# Band gap and maximum zone-centre phonon frequency without LO shift across a set of crystals with the half-Heusler structure that contain phosphorus

In GPAW, with PBEsol, the band gap and maximum zone-centre phonon frequency without LO shift were calculated for 11 crystals with the half-Heusler structure that contain phosphorus, and the table reports the results.

\begin{tabular}{lrr}
\hline
crystal & band gap (eV) & max. phonon at Γ, no LO shift (cm⁻¹) \\
\hline
LiZnP & 1.151 & 384.53 \\
VFeP & 0.275 & 377.55 \\
LiMgP & 1.403 & 351.60 \\
TiCoP & 1.410 & 343.15 \\
ZrCoP & 1.308 & 304.19 \\
LiCdP & 0.633 & 303.94 \\
NaZnP & 0.626 & 299.18 \\
LuNiP & 0.528 & 251.54 \\
CaAuP & 0.000 & 230.94 \\
MgAgP & 0.000 & 227.83 \\
ZnCuP & 0.000 & 223.51 \\
\hline
\end{tabular}

Taken over the whole table, a larger band gap is mostly found together with a higher maximum zone-centre phonon frequency without LO shift. With a maximum zone-centre phonon frequency without LO shift of 384.53 cm⁻¹, LiZnP exceeds TiCoP (343.15 cm⁻¹) in this respect, yet the band gap of LiZnP, 1.151 eV, is smaller than that of TiCoP, 1.410 eV. A further case runs counter to this pattern. Of the two, VFeP has the higher maximum zone-centre phonon frequency without LO shift (377.55 cm⁻¹, against 304.19 cm⁻¹ for ZrCoP), and still its band gap is smaller, with 0.275 eV compared with 1.308 eV. The 3 crystals that contain lithium have a mean maximum zone-centre phonon frequency without LO shift of 346.69 cm⁻¹, the others one of 282.24 cm⁻¹. With a maximum zone-centre phonon frequency without LO shift of 304.19 cm⁻¹ for ZrCoP and 303.94 cm⁻¹ for LiCdP, the two are almost alike in this respect, while their band gaps of 1.308 eV and 0.633 eV differ clearly. The highest maximum zone-centre phonon frequency without LO shift in the table belongs to LiZnP (384.53 cm⁻¹), the lowest to ZnCuP (223.51 cm⁻¹).